### Table of Young's modulus, transverse speed of sound and degree of spin polarisation near the Fermi level for crystals that contain iron

The 9 crystals that contain iron in this table are compared by Young's modulus, transverse speed of sound and degree of spin polarisation near the Fermi level. The calculations used PBEsol and were run in Quantum ESPRESSO.

| crystal | structure | Young's modulus (GPa) | transverse speed of sound (km/s) | degree of spin polarisation (%) |
|---|---|---|---|---|
| TaFe3 | Cu3Au type | 220 | 2.60 | 36.5 |
| Fe3N | P-6m2 | 314 | 3.82 | 37.0 |
| FePd3 | P4/mmm | 209 | 2.65 | 41.9 |
| V2AlFe3 | P4/mmm | 292 | 3.96 | 50.7 |
| Fe3PdN | Pm-3m | 261 | 3.39 | 62.6 |
| TiFeSb | half-Heusler | 134 | 2.60 | 66.1 |
| FeCo3 | Cu3Au type | 271 | 3.36 | 66.4 |
| AlFe | CsCl type | 279 | 4.31 | 73.7 |
| FeF2 | rutile | 90 | 2.75 | 100.0 |

Sorted by Young's modulus, the crystals fall roughly into the same order by transverse speed of sound. A higher Young's modulus usually comes with a higher transverse speed of sound. TaFe3 and FeF2 run against this tendency. Although the Young's modulus of TaFe3 is higher, 220 GPa as against 90 GPa, its transverse speed of sound (2.60 km/s) is lower than that of FeF2 (2.75 km/s).